# Density and volume per atom in crystals of space group P-4m2

Using SevenNet-0 as implemented in SevenNet, the density and volume per atom were computed for 14 crystals of space group P-4m2. The table summarizes these values. Unlike the other columns, the mean atomic mass is not calculated but is fixed by the chemical formula.

| crystal | density (g/cm³) | volume per atom (Å³) | mean atomic mass (u) |
|---|---|---|---|
| Zn2SO | 4.664 | 15.918 | 44.70 |
| MgZnSe2 | 4.063 | 25.303 | 61.91 |
| Ga2AsN | 5.446 | 17.410 | 57.09 |
| Ti3SnS8 | 3.774 | 19.023 | 43.23 |
| V5CrSi2 | 5.904 | 12.757 | 45.36 |
| Si3Ge | 3.084 | 21.120 | 39.22 |
| Zr2Hf2Si3GeO16 | 5.792 | 11.376 | 39.68 |
| MgZnTe2 | 4.487 | 31.905 | 86.22 |
| Hf3VO8 | 9.108 | 10.854 | 59.53 |
| MgZnS2 | 2.945 | 21.680 | 38.45 |
| Cu2ICl | 5.066 | 23.718 | 72.36 |
| ZnGeP2 | 4.054 | 20.475 | 49.99 |
| TaAsO4 | 7.757 | 11.412 | 53.31 |
| TiAl2Co2Ni | 5.088 | 15.144 | 46.40 |

Of all the entries, Hf3VO8 shows the smallest volume per atom and MgZnTe2 the largest, with values of 10.854 Å³ and 31.905 Å³ respectively. A larger volume per atom usually goes together with a lower density in this table. Not every pair follows this rule. With 31.905 Å³ against 21.120 Å³, MgZnTe2 has a larger volume per atom than Si3Ge, but its density is higher: 4.487 g/cm³ compared with 3.084 g/cm³. Despite its larger volume per atom, MgZnTe2 has the higher density. Its atoms have a mean mass of 86.22 u, while those of Si3Ge have a mean mass of 39.22 u, and this difference accounts for the result. Cu2ICl and Ti3SnS8 also do not follow the tendency. Of the two, Cu2ICl has the larger volume per atom, 23.718 Å³ against 19.023 Å³. Its density, however, is higher, at 5.066 g/cm³ against 3.774 g/cm³ for Ti3SnS8. The higher density of Cu2ICl compared with Ti3SnS8 comes from its heavier atoms. Their mean mass is 72.36 u, against 43.23 u for Ti3SnS8, which outweighs the larger volume per atom of Cu2ICl. The 3 crystals that contain magnesium have a mean volume per atom of 26.296 Å³, compared with 16.292 Å³ for the others. A clear trend appears in the series MgZnS2 21.680 Å³, MgZnSe2 25.303 Å³, MgZnTe2 31.905 Å³. Here a single element moves down its group, and the volume per atom becomes larger each time.